UPET 0.3.1 calculations with PET-OMat-S give the minimum optical phonon frequency and transverse speed of sound listed here for 10 crystals of space group C2/m that contain nitrogen.

| crystal | min. optical phonon at Γ (cm⁻¹) | transverse speed of sound (km/s) |
|---|---|---|
| TiW5N6 | -206.9 | 2.64 |
| ScBiN2 | 44.2 | 3.25 |
| ZrHf3N4 | 113.8 | 3.34 |
| Hf3Nb3C2N4 | 84.1 | 3.61 |
| HfMo2N3 | 116.8 | 4.06 |
| Hf2Ti5N7 | 117.9 | 4.20 |
| Sc4In3N7 | 109.6 | 4.26 |
| Sc4GaN5 | 102.0 | 5.11 |
| Ti5C2N3 | 232.3 | 5.96 |
| Sc4Al3N7 | 119.4 | 6.03 |

The transverse speed of sound is highest for Sc4Al3N7, at 6.03 km/s, and lowest for TiW5N6, at 2.64 km/s. A higher transverse speed of sound is mostly found in crystals whose minimum optical phonon frequency is higher.

HfMo2N3 does not fit this trend. Its minimum optical phonon frequency is higher than that of Sc4GaN5 (116.8 cm⁻¹ against 102.0 cm⁻¹), yet its transverse speed of sound is lower (4.06 km/s against 5.11 km/s). Hf2Ti5N7 and Sc4Al3N7 match in minimum optical phonon frequency (117.9 cm⁻¹ against 119.4 cm⁻¹) but not in transverse speed of sound (4.20 km/s against 6.03 km/s). A negative frequency in the table marks an imaginary mode. Such a mode means the structure is unstable as given.